My calculations with RPBE in GPAW 26.7.0 gave the effective electron mass and effective hole mass of the 15 crystals that contain oxygen shown in the table. All structures were taken from an earlier relaxation with PBE.

| crystal | electron mass (mₑ) | hole mass (mₑ) |
|---|---|---|
| TiSiO4 (Pnc2) | 2.298 | 1.521 |
| Mg2TiSiO6 (R3) | 2.240 | 1.689 |
| TaNb2VO10 (Pm) | 2.194 | 2.645 |
| TiWBi2O8 (C2) | 0.814 | 0.702 |
| SiCO4 (C222_1) | 0.797 | 1.952 |
| HfSiO4 (Cmmm) | 0.520 | 1.748 |
| Li2TaNbO6 (P4/m) | 0.468 | 1.810 |
| Li2Al2SiGe3O12 (P1) | 0.455 | 2.443 |
| Sr2TiSnO6 (P4/m) | 0.452 | 1.177 |
| HfSiGe2N4O2 (P1) | 0.448 | 3.828 |
| Li2In2SiGe3O12 (P1) | 0.378 | 2.836 |
| HfGeO4 (Cmmm) | 0.328 | 1.761 |
| Mg3ZnO4 (Imm2) | 0.318 | 2.013 |
| Si2GeSnO8 (Pmmm) | 0.275 | 1.580 |
| GeSnO4 (Pmn2_1) | 0.177 | 1.537 |

I found the largest effective electron mass for TiSiO4, at 2.298 mₑ, while the smallest belongs to GeSnO4, at 0.177 mₑ. I could not find any clear relation between the effective electron mass and the effective hole mass in this table.